Fermi velocity and density of states near the Fermi level of crystals that contain niobium

Here are 12 crystals that contain niobium. For each I give the Fermi velocity and density of states near the Fermi level as I calculated them at the r2SCAN+rVV10 level with VASP. The crystal structures I started from were relaxed with PBEsol.

```
crystal  structure  mean Fermi velocity (×10⁵ m/s)  DOS within 0.2 eV of the Fermi level (states/eV per atom)
TaNbCN         R3m                           8.268                                                      0.268
Nb2N     CdI2 type                           6.541                                                      0.366
TiNbN2      P4/mmm                           8.155                                                      0.443
NbN      rock salt                           8.733                                                      0.459
NbMo3       P4/mmm                           7.681                                                      0.467
HfNbSi2       Pmmm                           5.754                                                      0.497
TiNbN2         R3m                           4.321                                                      0.512
ZrNbSi2       Pmmm                           5.596                                                      0.520
TiNbSi2       Pmm2                           5.065                                                      0.521
NbMoN2        P3m1                           3.318                                                      0.570
NbRuGe2      I-4m2                           4.214                                                      0.728
Nb2VRe        P2/m                           5.168                                                      0.736
```

Nb2VRe comes out on top in density of states near the Fermi level at 0.736 states/eV per atom, while TaNbCN sits at the bottom with 0.268 states/eV per atom. Where the density of states near the Fermi level is higher, the Fermi velocity is mostly lower. NbN and Nb2N don't fit the trend. Although NbN has the higher density of states near the Fermi level (0.459 states/eV per atom versus 0.366 states/eV per atom), its Fermi velocity is higher: 8.733 ×10⁵ m/s against 6.541 ×10⁵ m/s. A further case is Nb2VRe compared with TiNbN2 (R3m). With 0.736 states/eV per atom against 0.512 states/eV per atom, Nb2VRe has a higher density of states near the Fermi level, though its Fermi velocity is higher, at 5.168 ×10⁵ m/s for Nb2VRe and 4.321 ×10⁵ m/s for TiNbN2 (R3m).